Comparing mean nearest-neighbour distance and longitudinal speed of sound among crystals that contain tantalum

For 11 crystals that contain tantalum, the mean nearest-neighbour distance and longitudinal speed of sound were computed with EAM. The program used was LAMMPS. The table summarises the results.

| crystal | mean nearest-neighbour distance (Å) | longitudinal speed of sound (km/s) |
|---|---|---|
| TaPt5 (C2/m) | 2.7672 | 3.645 |
| TaCoCu (Cmcm) | 2.5095 | 4.452 |
| Ta3Mo (P4/mmm) | 2.8222 | 4.463 |
| TiTaW2 (Cmm2) | 2.7484 | 4.655 |
| Ta5CoMo4 (P4/mmm) | 2.7465 | 4.749 |
| Ti3TaW4 (Cmmm) | 2.7426 | 4.772 |
| TiTaW2 (Pmmm) | 2.7889 | 4.773 |
| TiTaW2 (P4mm) | 2.7782 | 4.815 |
| TaW2Mo (C2/c) | 2.7630 | 5.108 |
| TaW2Mo (Ama2) | 2.6261 | 5.205 |
| TaW3Mo2 (Amm2) | 2.7440 | 5.304 |

Of the crystals in the table, TaW3Mo2 has the highest longitudinal speed of sound, 5.304 km/s, and TaPt5 has the lowest, 3.645 km/s. If we compare mean nearest-neighbour distance and longitudinal speed of sound, no consistent pattern emerges in this set. Although TaPt5 and TiTaW2 (P4mm) have almost equal mean nearest-neighbour distance, 2.7672 Å and 2.7782 Å, their values of longitudinal speed of sound are clearly different, 3.645 km/s and 4.815 km/s. If we separate the 7 crystals that contain tungsten from the rest, we find an average longitudinal speed of sound of 4.947 km/s for this group and 4.327 km/s for the remaining crystals.